I calculated the density and volume per atom of 13 crystals of space group Pm with PET-OMAD-S in UPET, and the table below lists the results. The mean atomic mass is fixed by the formula, so it is not part of the calculated results.

\begin{tabular}{lrrr}
\hline
crystal & density (g/cm³) & volume per atom (Å³) & mean atomic mass (u) \\
\hline
Ti4Ta2NbMoC8 & 8.4 & 10.3 & 52 \\
Si2GeN4 & 4.0 & 11.1 & 26 \\
Si3Ge3N8 & 4.3 & 11.4 & 30 \\
Sc3AlN4 & 3.7 & 12.4 & 27 \\
Nb2VSbO10 & 4.7 & 13.1 & 37 \\
Ti3TaSi4 & 6.2 & 14.6 & 55 \\
Cu2AgSn & 9.6 & 15.3 & 88 \\
ZrHfTi2Si2Ge2 & 7.2 & 16.3 & 71 \\
Al2Ga2AsP3 & 3.6 & 20.9 & 45 \\
CrAg6GeS8 & 5.1 & 21.1 & 64 \\
Al3GaAs3P & 3.8 & 22.2 & 51 \\
Zn2Hg4Te3Se3 & 7.3 & 29.3 & 129 \\
Zn3CdTe4 & 5.8 & 29.5 & 102 \\
\hline
\end{tabular}

The volume per atom runs from 10.3 Å³ for Ti4Ta2NbMoC8 up to 29.5 Å³ for Zn3CdTe4. Where the mean atomic mass is higher, the volume per atom is usually larger too. The rule is not strict. One exception is Cu2AgSn: its mean atomic mass is higher than that of Al3GaAs3P (88 u against 51 u), yet its volume per atom is smaller (15.3 Å³ against 22.2 Å³).